### Mean nearest-neighbour distance, density of states near the Fermi level and surface energy for a set of films that contain zirconium

This file holds mean nearest-neighbour distance, density of states near the Fermi level and surface energy for 12 films that contain zirconium. The values come from PBEsol calculations run in VASP.

```
crystal        crystal structure    film  mean nearest-neighbour distance (Å)  DOS within 0.2 eV of the Fermi level (states/eV per atom)  surface energy (J/m²)
ZrTiN2(10-10)               R-3m   3.6 Å                               2.0495                                                      0.666                  2.873
ZrWC2(11-20)               P-6m2   7.6 Å                               2.1114                                                      0.518                  2.710
ZrSi(100)                   Pnma  13.9 Å                               2.5680                                                      0.530                  2.585
ZrHfSi2(010)              Pmc2_1  10.5 Å                               2.5520                                                      0.649                  2.530
ZrMoN2(11-20)              P-6m2   7.3 Å                               2.1004                                                      0.609                  2.334
ZrAlNi(10-10)              P-62m  17.7 Å                               2.5384                                                      0.631                  2.315
ZrTiSi4(010)                Amm2   5.4 Å                               2.5085                                                      0.800                  2.238
Zr4ZnPt(100)                C2/m  21.7 Å                               2.8242                                                      1.038                  2.193
Zr2NiPt(010)                Amm2   8.4 Å                               2.6378                                                      0.795                  2.002
ZrSi2(001)                  Cmcm   7.3 Å                               2.5122                                                      0.393                  1.747
ZrCuSn2(100)              P4/nmm   6.2 Å                               2.7789                                                      0.828                  1.444
CsZr2As2(100)             I4/mmm   4.5 Å                               2.8118                                                      1.310                  0.979
```

Crystals with a larger mean nearest-neighbour distance mostly have a lower surface energy. There are exceptions. ZrSi(100) is an exception. Its mean nearest-neighbour distance is larger than that of ZrTiSi4(010) (2.5680 Å against 2.5085 Å). Yet its surface energy is higher: 2.585 J/m² against 2.238 J/m². A similar mean nearest-neighbour distance does not mean a similar surface energy. Zr4ZnPt(100) and CsZr2As2(100) have 2.8242 Å and 2.8118 Å, but 2.193 J/m² and 0.979 J/m². The largest mean nearest-neighbour distance belongs to Zr4ZnPt(100) (2.8242 Å). The smallest mean nearest-neighbour distance belongs to ZrTiN2(10-10) (2.0495 Å).